The table lists the band gaps of 9 crystals that contain thallium, which we calculate with PBEsol in PySCF. The crystal structures stem from an earlier r2SCAN relaxation. The formula alone fixes the mean atomic mass, so the calculations do not affect it.

| crystal | structure | mean atomic mass (u) | band gap (eV) |
|---|---|---|---|
| TlAg3Se2 | C2/m | 114.3 | 0.319 |
| TaTl3S4 | I-43m | 115.3 | 2.392 |
| Cs2InTlCl6 | P4/mmm | 79.8 | 0.000 |
| KTlAg6Se4 | Cm | 100.5 | 0.276 |
| TlAgTe | Pnma | 146.6 | 0.444 |
| Cs2GaTlCl6 | P4/mmm | 75.3 | 0.000 |
| Tl2WCl6 | Fm-3m | 89.5 | 0.000 |
| TlAgSe | Pnma | 130.4 | 0.456 |
| TaTl3O4 | I-43m | 107.3 | 2.377 |

Where the band gap is larger, the mean atomic mass is usually higher too. One exception involves TaTl3S4 and TlAgTe. The band gap of TaTl3S4 is larger (2.392 eV against 0.444 eV), but its mean atomic mass is lower (115.3 u against 146.6 u). Averaged over the 3 crystals that contain chlorine, the band gap comes to 0.000 eV, against 1.044 eV for the rest.

Calculations of this kind do not show whether all of these crystals can be made, and some of them exist only on paper.